**Crystals of space group R-3m that contain boron and their minimum optical phonon frequency and bulk modulus**

Listed here are 8 crystals of space group R-3m that contain boron together with their minimum optical phonon frequency and bulk modulus, each value having been calculated at the PBEsol level in the unnamed plane-wave code.

| crystal | min. optical phonon at Γ (cm⁻¹) | bulk modulus (GPa) |
|---|---|---|
| WB3 | 190.5 | 300 |
| Ta2BP | 131.6 | 222 |
| HfNbB2 | 187.1 | 212 |
| ThB2C | 98.8 | 192 |
| Mg2Ni3B | 125.5 | 153 |
| SnB3 | 137.2 | 134 |
| Ca3LiMgB3N6 | 125.9 | 95 |
| InBP2 | -25.7 | 82 |

Of all the entries, WB3 shows the highest minimum optical phonon frequency (190.5 cm⁻¹) and InBP2 the lowest (-25.7 cm⁻¹). As a rule, those crystals whose minimum optical phonon frequency is higher also have a bulk modulus that is higher.

Not every crystal fits. SnB3 has a higher minimum optical phonon frequency than ThB2C (137.2 cm⁻¹ against 98.8 cm⁻¹), but a lower bulk modulus (134 GPa against 192 GPa). For WB3 the minimum optical phonon frequency is 190.5 cm⁻¹ and for HfNbB2 it is 187.1 cm⁻¹, nearly the same value, but the bulk modulus is 300 GPa for the former and 212 GPa for the latter.

By the usual convention, the table reports imaginary phonon frequencies as negative values, so any negative entry marks the structure as unstable in this form.